## Calculated effective hole mass, minimum direct gap and density of crystals that contain sulfur

For 10 crystals that contain sulfur, the effective hole mass, minimum direct gap and density were calculated with GPAW at the LDA level. The results are given in the table. The column for the mean atomic mass is given by the formula and does not depend on the calculations.

| crystal | hole mass (mₑ) | mean atomic mass (u) | minimum direct gap (eV) | density (g/cm³) |
|---|---|---|---|---|
| SiS2 (P6_222) | 0.9 | 31 | 2.01 | 2.0 |
| MgCu2SiS4 (I-42m) | 0.6 | 38 | 1.74 | 3.6 |
| RbLiS (P4/nmm) | 1.0 | 41 | 2.99 | 3.2 |
| GaCuS2 (I-42d) | 0.3 | 49 | 0.82 | 4.6 |
| AuCSN (P6_3mc) | 0.5 | 64 | 0.89 | 5.3 |
| BeHgS2 (P-4m2) | 0.3 | 68 | 1.12 | 6.1 |
| K2PtSeS (Pmmm) | 1.3 | 77 | 1.61 | 5.4 |
| WMoTeS3 (P3m1) | 0.9 | 84 | 1.31 | 7.5 |
| HfPtSe2S2 (Pm) | 0.6 | 99 | 0.63 | 8.1 |
| CsBiS2 (R-3m) | 0.6 | 102 | 1.49 | 5.9 |

Where the effective hole mass is larger, the minimum direct gap is mostly larger too. A departure from this tendency is seen for HfPtSe2S2 and BeHgS2. Although the effective hole mass of HfPtSe2S2 (0.6 mₑ) is larger than that of BeHgS2 (0.3 mₑ), its minimum direct gap is smaller, at 0.63 eV against 1.12 eV. A further exception is observed for WMoTeS3 and MgCu2SiS4: the effective hole mass of WMoTeS3 is larger (0.9 mₑ against 0.6 mₑ), but its minimum direct gap is smaller than that of MgCu2SiS4 (1.31 eV against 1.74 eV).